The table below lists the formation energies of 12 crystals of three elements, as calculated with PBE in Quantum ESPRESSO. Unlike the other columns, the mean atomic mass derives from the chemical formula alone.

```
crystal   structure  mean atomic mass (u)  formation energy (eV/atom)
NbAlC2          P-6                    36                       0.414
NbVN2          P3m1                    43                      −0.809
TiNb2N3       P-6m2                    46                      −1.253
ScIn3O6          Cm                    49                      −1.939
ZrTiSi2      Pmc2_1                    49                      −0.821
ZrHfO4      P-42_1m                    56                      −3.457
Rb3InO2        R-3c                    67                      −0.779
TaAgO3          R3c                    67                      −1.984
As2TeS2      I4_1md                    68                       0.151
ZrHf5N6       P-6m2                    89                      −1.703
BaCd2As2      P-3m1                   102                      −0.659
CrFePt2        Pmmm                   125                      −0.269
```

The highest formation energy in the table belongs to NbAlC2 (0.414 eV/atom). The lowest belongs to ZrHfO4 (−3.457 eV/atom). The values of formation energy do not follow those of mean atomic mass in any recognizable pattern here. A close match in mean atomic mass does not imply a close match in formation energy. The mean atomic mass of TaAgO3 is 67 u and that of As2TeS2 is 68 u, while the corresponding formation energies are −1.984 eV/atom and 0.151 eV/atom. Averaged over the 4 crystals that contain oxygen, the formation energy is −2.040 eV/atom. For the others, the average is −0.619 eV/atom.